The following entries cover 12 crystals of space group R3. Their mean nearest-neighbour distance, formation energy and effective hole mass are calculated values, obtained with r2SCAN in the unnamed code.

```
crystal         mean nearest-neighbour distance (Å)  formation energy (eV/atom)  hole mass (mₑ)
LuSc3Al2Ga2O12                               1.9416                       -3.22             3.2
Si11Sn                                       2.3704                        0.06             0.2
Fe8Si7Ge                                     2.2660                       -0.20             3.6
Si13C                                        2.1952                        0.05             0.3
MgGeSn2O6                                    2.0654                       -1.79             2.0
NbAgS3                                       2.3697                       -0.73             1.1
Al7As6P                                      2.4288                       -0.65             0.3
Na2Ta2S3O3                                   2.1806                       -1.84             0.8
Mg2TiSnO6                                    1.9710                       -2.75             1.7
AlGaIn2S6                                    2.4395                       -0.85             0.7
ScAlIn2O6                                    1.9882                       -2.64             1.6
Zn4Si3GeO12                                  1.8274                       -2.11             2.1
```

Of the crystals listed, Si11Sn has the highest formation energy, at 0.06 eV/atom, and LuSc3Al2Ga2O12 the lowest, at -3.22 eV/atom. There is a general tendency for the formation energy to be higher in crystals with a larger mean nearest-neighbour distance.

One exception is AlGaIn2S6: its mean nearest-neighbour distance of 2.4395 Å is larger than the 2.1952 Å of Si13C, but its formation energy, -0.85 eV/atom, is lower than that of Si13C, 0.05 eV/atom. With a mean nearest-neighbour distance of 2.1952 Å, Si13C nearly matches Na2Ta2S3O3 (2.1806 Å). Its formation energy of 0.05 eV/atom, however, is clearly different from the -1.84 eV/atom of Na2Ta2S3O3.